## Calculated density of states near the Fermi level, work function and maximum atomic spin moment of films that contain germanium

Calculations with PBEsol in VASP were carried out for 18 films that contain germanium. The table gives the resulting density of states near the Fermi level, work function and maximum atomic spin moment.

```
crystal              crystal structure                     film  DOS within 0.2 eV of the Fermi level (states/eV per atom)  work function (eV)  max. spin moment of an atom (μB)
LiFe6Ge4(0001)                    R-3m                    6.4 Å                                                        0.8                4.91                               1.9
Co3Ge2(11-20)                    P-6m2                    7.7 Å                                                        1.1                4.90                               1.0
Co2Ge(010)                        Pnma                    7.6 Å                                                        1.1                4.83                               1.3
Mn2AlGaGe2(001)                      –  12 Å, Ga at the surface                                                        0.5                4.83                               2.1
Mn2FeGe(100)                      Ama2                    8.2 Å                                                        1.1                4.73                               2.5
MnRh2Ge(110)                   Heusler                    6.4 Å                                                        0.8                4.70                               3.8
Mn3Ge(0001)                   P6_3/mmc                    8.2 Å                                                        1.5                4.70                               2.1
V2W5Si5Ge3(100)                      –    8 Å, V at the surface                                                        0.7                4.55                               1.0
MnCrAl2Ge2(100)                      –   8 Å, Cr at the surface                                                        0.5                4.55                               2.4
Ti3Mn3Rh3Ge2Sn(110)                  –  13 Å, Sn at the surface                                                        0.6                4.35                               2.5
VGe2(0001)                      P6_222                    6.6 Å                                                        0.9                4.35                               1.2
VGeSn(010)                        Fdd2                    9.0 Å                                                        0.9                4.33                               1.7
Co3Ru3Si3Ge2Sn(100)                  –  14 Å, Sn at the surface                                                        0.6                4.25                               0.6
VNi4Si2Ge(100)                       –    9 Å, V at the surface                                                        0.7                4.21                               1.7
CaMn2Ge2(100)                   I4/mmm                    7.9 Å                                                        0.6                4.03                               2.9
ThMn2Ge2(100)                   I4/mmm                    6.0 Å                                                        1.0                3.99                               2.7
LaCoAgGe2(100)                   I-4m2                    8.4 Å                                                        0.8                3.61                               0.9
LuTi2Ge2Sb(100)                      –   7 Å, Lu at the surface                                                        0.8                3.35                               0.4
```

The work function and the maximum atomic spin moment do not appear to be related in any systematic way here. Among the crystals in the table, 8 contain manganese. Their mean maximum atomic spin moment is 2.6 μB, while that of the rest is 1.2 μB.